## A look at films that contain sodium through their electron affinity, band gap and ionisation energy

Here are 13 films that contain sodium, each with its electron affinity, band gap and ionisation energy as calculated by PBEsol. The calculations were run in GPAW. Before these calculations, each structure was relaxed with another method, r2SCAN.

```
crystal         crystal structure    film  electron affinity (eV)  band gap (eV)  ionisation energy (eV)
Na3Sb(0001)              P6_3/mmc   4.8 Å                   2.173           0.62                   2.793
NaI(110)                rock salt  11.3 Å                   2.530           3.09                   5.617
Na2Se(110)           antifluorite  14.5 Å                   2.649           1.97                   4.622
NaLuSeS(110)               I4_1md  11.9 Å                   2.856           2.08                   4.936
NaTaN2(11-20)                R-3m   7.8 Å                   2.983           0.76                   3.743
NaYS2(11-20)                 R-3m   9.8 Å                   2.988           1.75                   4.742
NaNO2(100)                   Imm2   5.3 Å                   2.993           2.23                   5.225
NaInSe2(11-20)               R-3m   4.0 Å                   3.369           2.24                   5.612
NaSnP(11-20)               P6_3mc   9.8 Å                   3.583           0.18                   3.761
Na3BiO4(010)                 P2/c  13.4 Å                   3.731           0.99                   4.718
NaReO4(001)                I4_1/a   8.7 Å                   4.551           3.53                   8.080
NaMoO3F(010)               P2_1/m   7.4 Å                   5.119           2.98                   8.095
NaBiF6(001)                 Fm-3m   8.6 Å                   6.763           2.98                   9.742
```

There is a general tendency in the table for a higher ionisation energy to go along with a larger band gap. The tendency does not hold everywhere. Compared with NaReO4(001), NaBiF6(001) has a higher ionisation energy (9.742 eV against 8.080 eV) but a smaller band gap (2.98 eV against 3.53 eV). The band gap ranges from 0.18 eV for NaSnP(11-20) up to 3.53 eV for NaReO4(001).